Listed below are the density of states near the Fermi level and work function of 6 films that contain tin. All values were obtained from WC calculations in Quantum ESPRESSO. Prior to these calculations, the crystal structures were relaxed with PBEsol.

```
crystal        crystal structure                     film  DOS within 0.2 eV of the Fermi level (states/eV per atom)  work function (eV)
FeSn2(101)                I4/mcm                   10.2 Å                                                        0.7                 4.2
SnP(100)                       –  12 Å, Sn at the surface                                                        0.3                 4.7
SnPb(110)                   Pmma                   11.8 Å                                                        0.6                 3.9
SnAs(110)                      –  12 Å, Sn at the surface                                                        0.4                 4.5
Al3Au4Sn(001)                  –  12 Å, Sn at the surface                                                        0.4                 4.3
Cu3Sn(0001)                    –   8 Å, Sn at the surface                                                        0.3                 4.5
```

For most pairs of crystals in the table, the one with the larger work function has the lower density of states near the Fermi level. An exception is FeSn2(101): its work function is larger than that of SnPb(110) (4.2 eV against 3.9 eV), yet its density of states near the Fermi level is higher (0.7 states/eV per atom against 0.6 states/eV per atom). Of the crystals in the table, SnP(100) has the largest work function (4.7 eV) and SnPb(110) the smallest work function (3.9 eV).